Here are the calculated distance to the site's neighbours and gap between filled and empty levels of 9 tellurium-doped crystals that contain selenium. Method: PBEsol, run in VASP 6.6.1.

```
crystal     crystal structure                             defect  mean distance to neighbours (Å)  gap between filled and empty levels (eV)
BeSe              zinc blende         Te-doped, cell of 54 atoms                            2.361                                      2.36
B6SeC3S2                    –  Te-doped, sheet, cell of 36 atoms                            2.250                                      0.72
ZnCdSe2                  P3m1         Te-doped, cell of 32 atoms                            2.689                                      0.41
MnSe                rock salt         Te-doped, cell of 28 atoms                            2.804                                      0.28
MgHgSe2                   R3m         Te-doped, cell of 28 atoms                            2.769                                      0.19
SnPb2Se3                P-3m1         Te-doped, cell of 24 atoms                            3.141                                      0.00
Ta2Se8I                  I422         Te-doped, cell of 44 atoms                            2.993                                      0.00
InCuSe2                 I-42d         Te-doped, cell of 32 atoms                            2.651                                      0.00
Cd3Hg3Se5S               P3m1         Te-doped, cell of 36 atoms                            2.781                                      0.00
```

The distance to the site's neighbours and the gap between filled and empty levels mostly run against each other: a larger distance to the site's neighbours usually means a smaller gap between filled and empty levels. Te-doped MnSe and Te-doped InCuSe2 break the trend. With 2.804 Å, the distance to the site's neighbours of Te-doped MnSe is larger than the 2.651 Å of Te-doped InCuSe2. The gap between filled and empty levels of Te-doped MnSe is larger, though: 0.28 eV against 0.00 eV.